## Selenium-doped crystals: maximum gap near the Fermi level, distance to the site's neighbours and change in volume per atom

The values in the following table are maximum gap near the Fermi level, distance to the site's neighbours and change in volume per atom for 12 selenium-doped crystals, all computed with LDA in GPAW 26.7.0.

| crystal | crystal structure | defect | max. gap near the Fermi level (eV) | mean distance to neighbours (Å) | change in volume (%) |
|---|---|---|---|---|---|
| Al5AsP4 | R3m | Se-doped, cell of 40 atoms | 1.3 | 2.4974 | -0.34 |
| Al4GaP5 | I-4 | Se-doped, cell of 30 atoms | 1.5 | 2.4985 | 0.33 |
| GaN | zinc blende | Se-doped, cell of 32 atoms | 1.3 | 2.3665 | 5.09 |
| GaP | I-4m2 | Se-doped, +2.4% biaxial strain in the (001) plane, cell of 32 atoms | 1.0 | 2.5363 | 0.03 |
| CsKHI | P4mm | Se-doped, cell of 32 atoms | 2.9 | 3.2168 | -2.19 |
| Ga3As2P | Imm2 | Se-doped, cell of 30 atoms | 0.6 | 2.5288 | 2.08 |
| Al3Ga4As7 | Cm | Se-doped, cell of 28 atoms | 0.9 | 2.5345 | 0.89 |
| AlP | zinc blende | Se-doped, cell of 32 atoms | 1.3 | 2.5139 | 0.30 |
| CsCl | CsCl type | Se-doped, cell of 32 atoms | 3.7 | 3.5017 | 1.04 |
| Al2AsP | P-4m2 | Se-doped, cell of 32 atoms | 1.0 | 2.5160 | -0.33 |
| Li6VBr8 | Fm-3m | Se-doped, cell of 30 atoms | 1.1 | 2.4806 | 0.86 |
| Al2BiSb | R3m | Se-doped, cell of 28 atoms | 0.4 | 2.5948 | -0.57 |

In this table I see no clear relation between distance to the site's neighbours and maximum gap near the Fermi level. The maximum gap near the Fermi level is largest for Se-doped CsCl, with 3.7 eV, and smallest for Se-doped Al2BiSb, with 0.4 eV.